# Crystals that contain europium, maximum atomic spin moments

For 9 crystals that contain europium, maximum atomic spin moments were calculated with PBEsol in FLEUR, and the table gives the results. Before these calculations, all structures had been relaxed with PBE. Mean atomic mass needs no calculation and is derived from the formula.

```
crystal,max. spin moment of an atom (μB),mean atomic mass (u)
EuCuP (P6_3/mmc),6.693,82.2
SrEu3O4 (Pm-3m),6.703,75.9
EuZnAlP2 (P3m1),6.709,61.3
EuAl4 (I4/mmm),6.713,52.0
EuGa4 (I4/mmm),6.739,86.2
EuTe (rock salt),6.790,139.8
EuAl2In2 (Imm2),6.798,87.1
NaEuTl2 (P4/mmm),6.800,145.9
NaEuCd2 (P4/mmm),6.815,99.9
```

Of all entries, NaEuCd2 has the largest maximum atomic spin moment (6.815 μB) and EuCuP the smallest (6.693 μB). As a rule, though not in every case, the crystals with a larger maximum atomic spin moment also have a higher mean atomic mass.

The tendency fails for EuAl4 and EuCuP: maximum atomic spin moment 6.713 μB against 6.693 μB, mean atomic mass 52.0 u against 82.2 u. The crystal with the larger maximum atomic spin moment, EuAl4, has the lower mean atomic mass. For EuAl2In2 and NaEuTl2 the maximum atomic spin moments are nearly equal, 6.798 μB and 6.800 μB, while the mean atomic masses differ clearly, 87.1 u and 145.9 u.